Here we look at 6 point defects in crystals that contain aluminium. For each of them the table gives the maximum atomic spin moment and gap between filled and empty levels, calculated with r2SCAN in the unnamed plane-wave code.

| crystal | crystal structure | defect | max. spin moment of an atom (μB) | gap between filled and empty levels (eV) |
|---|---|---|---|---|
| AlIn3P4 | P-43m | In-on-P antisite, cell of 32 atoms | 0.14 | 0.00 |
| LiAlO2 | P4_12_12 | Sn-doped, cell of 32 atoms | 0.14 | 0.27 |
| AlIn2N3 | Cm | 4.17% Si | 0.18 | 0.13 |
| LaAlO3 | R-3c | Hg-doped, cell of 70 atoms | 0.25 | 0.00 |
| AlInP2 | P3m1 | In vacancy (site 1 of 2), cell of 31 atoms | 0.38 | 0.00 |
| AlGaO3 | R3c | Al vacancy, cell of 39 atoms | 0.53 | 0.17 |

Among the crystals, 3 contain indium. Their mean gap between filled and empty levels is 0.04 eV, against 0.15 eV for the other crystals. For these crystals the gap between filled and empty levels does not follow the maximum atomic spin moment in any clear way.